Below you'll find distance to the site's neighbours and substitution energy of 14 rhodium-doped crystals, as calculated with MACE-MPA-0 in MACE.

```
crystal    crystal structure                      defect  mean distance to neighbours (Å)  substitution energy (eV)
FeNi3             Cu3Au type  Rh-doped, cell of 32 atoms                           2.5485                       0.7
Si2N2O                Cmc2_1  Rh-doped, cell of 30 atoms                           1.9653                       7.7
TaCo2            cubic Laves  Rh-doped, cell of 24 atoms                           2.4596                      -0.1
GaN                 wurtzite  Rh-doped, cell of 36 atoms                           2.0985                       4.6
HfO2                P4_2/nmc  Rh-doped, cell of 24 atoms                           2.0168                       9.7
MnCo2Sn              Heusler  Rh-doped, cell of 32 atoms                           2.6534                      -0.4
GeTe                     R3m  Rh-doped, cell of 32 atoms                           2.8335                       0.3
SrTiO3                I4/mcm  Rh-doped, cell of 40 atoms                           2.0167                       7.5
FeAs2                   Pnnm  Rh-doped, cell of 24 atoms                           2.4548                      -0.5
Cu2ZnSnS4              I-42m  Rh-doped, cell of 32 atoms                           2.3358                       1.7
SnS2                I4_1/amd  Rh-doped, cell of 24 atoms                           2.4012                       0.0
InCuSe2                I-42d  Rh-doped, cell of 32 atoms                           2.4870                       1.1
Mo                       bcc  Rh-doped, cell of 32 atoms                           2.7550                       0.7
CoSi2               fluorite  Rh-doped, cell of 24 atoms                           2.4059                       0.7
```

Of all entries, Rh-doped GeTe shows the largest distance to the site's neighbours, 2.8335 Å, and Rh-doped Si2N2O the smallest, 1.9653 Å. In general, a higher substitution energy goes with a smaller distance to the site's neighbours in this table. An exception shows up with Rh-doped Mo, whose substitution energy of 0.7 eV is higher than that of Rh-doped FeAs2 (-0.5 eV). Its distance to the site's neighbours, 2.7550 Å, is nonetheless larger than the 2.4548 Å of Rh-doped FeAs2. Averaged over the 3 crystals that contain oxygen, the distance to the site's neighbours is 1.9996 Å, compared with 2.4939 Å for the rest.